### Computed volume per atom, effective hole mass and minimum direct gap of crystals of space group C2/m

Calculations with r2SCAN+D3(BJ) in the unnamed plane-wave code gave the volume per atom, effective hole mass and minimum direct gap for 9 crystals of space group C2/m, which are tabulated below. The mean atomic mass in the table was obtained directly from the formula and not from the calculations.

| crystal | volume per atom (Å³) | hole mass (mₑ) | minimum direct gap (eV) | mean atomic mass (u) |
|---|---|---|---|---|
| H4C9N2O | 9.6 | 1.9 | 1.77 | 9.76 |
| Mg2V2O7 | 11.9 | 2.2 | 3.06 | 23.86 |
| AlCl3 | 22.2 | 1.5 | 5.92 | 33.33 |
| KTi2BiO6 | 16.1 | 0.7 | 2.89 | 43.98 |
| Ge3As2P | 22.7 | 0.3 | 0.76 | 66.45 |
| Sn2SeS3 | 24.0 | 0.5 | 1.42 | 68.76 |
| Pt2Sn3S10 | 21.8 | 1.4 | 1.80 | 71.13 |
| HfSeS | 24.0 | 0.3 | 0.93 | 96.51 |
| BiSbSe3 | 28.5 | 0.6 | 0.75 | 113.53 |

In general, a larger volume per atom went together with a higher mean atomic mass, although not in every case. The tendency did not hold for Ge3As2P compared with Pt2Sn3S10: with a larger volume per atom (22.7 Å³ against 21.8 Å³), Ge3As2P had a lower mean atomic mass, 66.45 u against 71.13 u. A mean volume per atom of 12.5 Å³ was found for the 3 crystals that contain oxygen, and one of 23.9 Å³ for the rest. The extremes of the volume per atom were 28.5 Å³ for BiSbSe3 and 9.6 Å³ for H4C9N2O.